### Point defects in crystals that contain nitrogen and their calculated distance to the site's neighbours and change in volume per atom

I used MACE 0.3.16 with MACE-MPA-0 to calculate the distance to the site's neighbours and change in volume per atom of 7 point defects in crystals that contain nitrogen, and the table lists the results.

| crystal | crystal structure | defect | mean distance to neighbours (Å) | change in volume (%) |
|---|---|---|---|---|
| Th2BrN2Cl | P2_1/m | Te-doped, cell of 24 atoms | 3.7650 | 8.3 |
| ScAl2InN4 | I-4 | 12.5% Cd, −1% biaxial strain in the (001) plane | 2.2165 | 2.7 |
| GaInN2 | P3m1 | C-doped, cell of 36 atoms | 2.0824 | 0.6 |
| TiNb2CN2 | I4mm | 10% O | 2.3008 | 0.4 |
| Ga2AsN | P3m1 | 25% C | 2.0553 | -0.8 |
| YScInN3 | P3m1 | Ti-doped, cell of 24 atoms | 2.2424 | -1.5 |
| YScN2 | C2/m | 12.5% Ti | 2.2532 | -2.5 |

Among these crystals, the change in volume per atom reaches its maximum of 8.3 % for Te-doped Th2BrN2Cl and its minimum of -2.5 % for YScN2 with 12.5% Ti. Sorting the crystals by distance to the site's neighbours does not bring their changes in volume per atom into any recognizable pattern. A similar distance to the site's neighbours need not mean a similar change in volume per atom. ScAl2InN4 with 12.5% Cd and YScN2 with 12.5% Ti have distances to the site's neighbours of 2.2165 Å and 2.2532 Å, but changes in volume per atom of 2.7 % and -2.5 %.